All values in the table are calculated. They cover the maximum atomic spin moment, surface energy and mean nearest-neighbour distance of 10 films with (0001) faces and come from PBEsol runs in Quantum ESPRESSO.

```
crystal         crystal structure    film  max. spin moment of an atom (μB)  surface energy (J/m²)  mean nearest-neighbour distance (Å)
Fe2Ni(0001)             CdI2 type   9.7 Å                               3.0                    2.6                                2.357
Co3Ru(0001)              P6_3/mmc   4.0 Å                               1.6                    2.6                                2.413
Co(0001)                      hcp  15.9 Å                               1.8                    2.5                                2.411
VSi2(0001)                 P6_422  12.6 Å                               0.8                    2.4                                2.465
Ni(0001)                      hcp  22.1 Å                               0.8                    2.2                                2.441
CoNi2(0001)                 P-3m1   6.0 Å                               1.8                    2.2                                2.419
Co3Si(0001)              P6_3/mmc   5.9 Å                               1.4                    2.2                                2.411
LiFe6Ge4(0001)               R-3m  19.2 Å                               2.0                    1.8                                2.428
Fe2O3(0001)                  R-3c   8.8 Å                               3.0                    1.5                                1.835
TiCoO3(0001)                  R-3  13.8 Å                               2.4                    0.9                                1.888
```

Of the crystals listed, 3 contain iron. Their mean maximum atomic spin moment is 2.7 μB, compared with 1.5 μB for the rest. In most cases a crystal with a larger maximum atomic spin moment has a smaller mean nearest-neighbour distance. One exception is LiFe6Ge4(0001), whose maximum atomic spin moment of 2.0 μB is larger than the 1.4 μB of Co3Si(0001), whilst its mean nearest-neighbour distance, 2.428 Å, is larger than 2.411 Å.